This table gives calculated values of the volume per atom and maximum zone-centre phonon frequency without LO shift for 10 crystals of space group P3m1. The calculations used PET-OMat-S+D3(BJ) and were carried out in UPET 0.3.1. Of the quantities listed, the mean atomic mass alone is taken from the formula and not from the calculations.

| crystal | volume per atom (Å³) | mean atomic mass (u) | max. phonon at Γ, no LO shift (cm⁻¹) |
|---|---|---|---|
| AlB2SbP2 | 16.5 | 38.72 | 721.63 |
| BaBeSe2 | 28.4 | 76.07 | 498.33 |
| Ga5InP6 | 21.1 | 54.11 | 387.61 |
| In3AsP2 | 26.5 | 80.22 | 320.82 |
| Ga4Te3Se | 28.6 | 92.58 | 281.31 |
| Ga5InAs6 | 23.9 | 76.08 | 268.35 |
| GaInAs2 | 25.8 | 83.60 | 242.27 |
| Ga5InSb6 | 29.9 | 99.50 | 217.92 |
| Ca2BiI | 39.0 | 104.01 | 209.06 |
| HgPbTe2 | 37.5 | 165.75 | 136.10 |

Among the crystals in the table, AlB2SbP2 has the highest maximum zone-centre phonon frequency without LO shift, at 721.63 cm⁻¹, and HgPbTe2 has the lowest maximum zone-centre phonon frequency without LO shift, at 136.10 cm⁻¹. Crystals with a higher mean atomic mass generally have a lower maximum zone-centre phonon frequency without LO shift, although the relation is not strict. A counterexample is provided by BaBeSe2 and Ga5InP6. With a mean atomic mass of 76.07 u, BaBeSe2 exceeds the 54.11 u of Ga5InP6 in this respect, yet its maximum zone-centre phonon frequency without LO shift is higher: 498.33 cm⁻¹, as opposed to 387.61 cm⁻¹ for Ga5InP6. In the series Ga5InP6 387.61 cm⁻¹, Ga5InAs6 268.35 cm⁻¹, Ga5InSb6 217.92 cm⁻¹, a single element is replaced by the next one down its group of the periodic table, and the maximum zone-centre phonon frequency without LO shift falls at each step.